I calculated the formation energy and Young's modulus for 12 crystals of space group P4/mmm that contain oxygen with LDA, using the unnamed code, and put the results in the table below. The mean atomic mass isn't a calculated result. It follows directly from the formula.

```
crystal,formation energy (eV/atom),mean atomic mass (u),Young's modulus (GPa)
Ca2TiRuO6,-2.792,32.51,248
LaYAl2O6,-3.663,37.78,370
Sr2TiNbO6,-3.397,41.20,278
Na2TaNbO6,-2.849,41.58,293
LaLuAl2O6,-3.594,46.38,364
LaAl2BiO6,-3.052,49.78,347
LuAl2BiO6,-2.930,53.39,354
Rb2TaNbO6,-2.880,54.08,331
CaSn2PbO6,-2.027,58.07,232
SrSn2PbO6,-2.090,62.82,244
Cs2TaNbO6,-2.722,63.57,321
TiRuPb2O6,-1.949,65.93,237
```

The Young's modulus ranges from 232 GPa for CaSn2PbO6 up to 370 GPa for LaYAl2O6. There is a general tendency for the formation energy to be lower where the Young's modulus is higher, with some exceptions. Rb2TaNbO6 and Sr2TiNbO6 go against it. The Young's modulus of Rb2TaNbO6 is higher than that of Sr2TiNbO6 (331 GPa and 278 GPa), but the formation energy of Rb2TaNbO6 is higher: -2.880 eV/atom compared with -3.397 eV/atom. A similar Young's modulus doesn't mean a similar formation energy here. Ca2TiRuO6 and SrSn2PbO6 have 248 GPa and 244 GPa, but -2.792 eV/atom and -2.090 eV/atom.